Below are surface energy, mean nearest-neighbour distance and minimum direct gap for 14 films that contain boron. These are calculated values, obtained with r2SCAN in the unnamed code.

<table>
<tr><th>crystal</th><th>crystal structure</th><th>film</th><th>surface energy (J/m²)</th><th>mean nearest-neighbour distance (Å)</th><th>minimum direct gap (eV)</th></tr>
<tr><td>In2BAs3(100)</td><td>Imm2</td><td>7.8 Å</td><td>0.425</td><td>2.26</td><td>0.80</td></tr>
<tr><td>InB3Sb2P2(11-20)</td><td>R3m</td><td>3.7 Å</td><td>0.523</td><td>2.07</td><td>1.47</td></tr>
<tr><td>Al3InBAs5(11-20)</td><td>R3m</td><td>7.9 Å</td><td>0.562</td><td>2.34</td><td>1.40</td></tr>
<tr><td>AlGaBAs3(11-20)</td><td>P3m1</td><td>5.8 Å</td><td>0.609</td><td>2.20</td><td>0.53</td></tr>
<tr><td>Ga4BSb2As3(11-20)</td><td>R3m</td><td>8.0 Å</td><td>0.613</td><td>2.39</td><td>0.96</td></tr>
<tr><td>GaAg2BS4(100)</td><td>I-4</td><td>13.7 Å</td><td>0.725</td><td>2.13</td><td>1.71</td></tr>
<tr><td>InBPN(11-20)</td><td>P3m1</td><td>5.1 Å</td><td>0.846</td><td>1.74</td><td>0.91</td></tr>
<tr><td>AlBN2(11-20)</td><td>P3m1</td><td>7.1 Å</td><td>0.955</td><td>1.62</td><td>2.64</td></tr>
<tr><td>Sr2MgB2O6(100)</td><td>C2/m</td><td>11.8 Å</td><td>1.060</td><td>1.66</td><td>3.93</td></tr>
<tr><td>SrB2C2(101)</td><td>I4/mcm</td><td>8.9 Å</td><td>1.230</td><td>1.74</td><td>0.60</td></tr>
<tr><td>AlBPN(11-20)</td><td>P3m1</td><td>6.3 Å</td><td>1.391</td><td>1.69</td><td>2.25</td></tr>
<tr><td>BAs(110)</td><td>zinc blende</td><td>10.2 Å</td><td>1.596</td><td>2.04</td><td>1.89</td></tr>
<tr><td>BP(11-20)</td><td>wurtzite</td><td>9.5 Å</td><td>1.729</td><td>1.91</td><td>1.98</td></tr>
<tr><td>BN(110)</td><td>zinc blende</td><td>3.8 Å</td><td>3.240</td><td>1.48</td><td>1.28</td></tr>
</table>

In most cases, the crystal with the larger mean nearest-neighbour distance has the lower surface energy. Compare BP(11-20) with AlBN2(11-20). The mean nearest-neighbour distance is 1.91 Å for BP(11-20) and 1.62 Å for AlBN2(11-20). The surface energy is 1.729 J/m² for BP(11-20) and 0.955 J/m² for AlBN2(11-20), so BP(11-20) has the higher surface energy despite its larger mean nearest-neighbour distance. Ga4BSb2As3(11-20) and InB3Sb2P2(11-20) also break the trend. The mean nearest-neighbour distance is larger for Ga4BSb2As3(11-20): 2.39 Å against 2.07 Å. The surface energy of Ga4BSb2As3(11-20) is nevertheless higher than that of InB3Sb2P2(11-20), at 0.613 J/m² against 0.523 J/m². The mean nearest-neighbour distance ranges from 1.48 Å for BN(110) to 2.39 Å for Ga4BSb2As3(11-20).